Calculated minimum direct gaps of crystals of space group R3m that contain sulfur

Below are the minimum direct gaps of 13 crystals of space group R3m that contain sulfur. They come from HSEsol calculations in VASP. The structures come from an earlier relaxation with PBEsol. Unlike the other columns, the mean atomic mass needs no calculation. The formula gives it.

| crystal | minimum direct gap (eV) | mean atomic mass (u) |
|---|---|---|
| Zn3SeS2 | 2.7 | 57 |
| Cd5Se2S3 | 1.6 | 82 |
| ZnS | 3.4 | 49 |
| Zn2SeS | 2.6 | 60 |
| ZnCd3SeS3 | 2.1 | 72 |
| Zn2TeS | 1.2 | 73 |
| ScInSeS | 1.9 | 68 |
| YInSeS | 2.4 | 79 |
| MgCd3SeS3 | 2.4 | 67 |
| CdHgSeS | 0.7 | 106 |
| Cd2TeS | 0.8 | 96 |
| Pb2TeS | 1.6 | 144 |
| ZnHgS2 | 1.4 | 83 |

ZnS has the largest minimum direct gap, 3.4 eV. CdHgSeS has the smallest minimum direct gap, 0.7 eV. Mean atomic mass and minimum direct gap mostly run in opposite directions. A higher mean atomic mass usually comes with a smaller minimum direct gap. Compare YInSeS with ScInSeS. The mean atomic mass of YInSeS is higher, at 79 u against 68 u. But its minimum direct gap is larger, at 2.4 eV against 1.9 eV. Likewise, Pb2TeS has a higher mean atomic mass than Zn2TeS (144 u vs. 73 u) but a larger minimum direct gap (1.6 eV vs. 1.2 eV). On average, the minimum direct gap is 1.2 eV for the 3 crystals that contain tellurium. For the rest, it is 2.1 eV.